## Results of a calculation of ionisation energy and electron affinity for films with (100) faces

For this numerical experiment the ionisation energy and electron affinity of 9 films with (100) faces were calculated with HSE06@PBE, using GPAW, and the results are collected in the following table. As a preliminary step, the crystal structures had been relaxed with PBEsol, and these structures were then used unchanged.

```json
[
  {"crystal": "Al2GaAs2P(100)", "crystal structure": "Imm2", "film": "5.9 Å", "ionisation energy (eV)": 5.73, "electron affinity (eV)": 4.836},
  {"crystal": "AlGa2AsP2(100)", "crystal structure": "I-4m2", "film": "5.9 Å", "ionisation energy (eV)": 5.70, "electron affinity (eV)": 4.811},
  {"crystal": "GaInN2(100)", "crystal structure": "Pmn2_1", "film": "6.7 Å", "ionisation energy (eV)": 6.28, "electron affinity (eV)": 4.362},
  {"crystal": "AlIn2P3(100)", "crystal structure": "I-4m2", "film": "8.1 Å", "ionisation energy (eV)": 5.76, "electron affinity (eV)": 3.816},
  {"crystal": "Zn2HgSeS2(100)", "crystal structure": "Imm2", "film": "5.9 Å", "ionisation energy (eV)": 6.41, "electron affinity (eV)": 3.759},
  {"crystal": "NbAlO4(100)", "crystal structure": "C2/m", "film": "17.4 Å", "ionisation energy (eV)": 8.92, "electron affinity (eV)": 3.706},
  {"crystal": "Zn2TeSe(100)", "crystal structure": "Pmn2_1", "film": "6.2 Å", "ionisation energy (eV)": 6.19, "electron affinity (eV)": 3.174},
  {"crystal": "Al2B3N5(100)", "crystal structure": "C2", "film": "12.5 Å", "ionisation energy (eV)": 6.53, "electron affinity (eV)": 1.564},
  {"crystal": "RbAuO2(100)", "crystal structure": "Cmcm", "film": "4.7 Å", "ionisation energy (eV)": 4.40, "electron affinity (eV)": 0.982}
]
```

Across this table, the electron affinity and the ionisation energy show no clear relation to each other. The calculated ionisation energy reaches its largest value for NbAlO4(100), namely 8.92 eV, and its smallest for RbAuO2(100), namely 4.40 eV.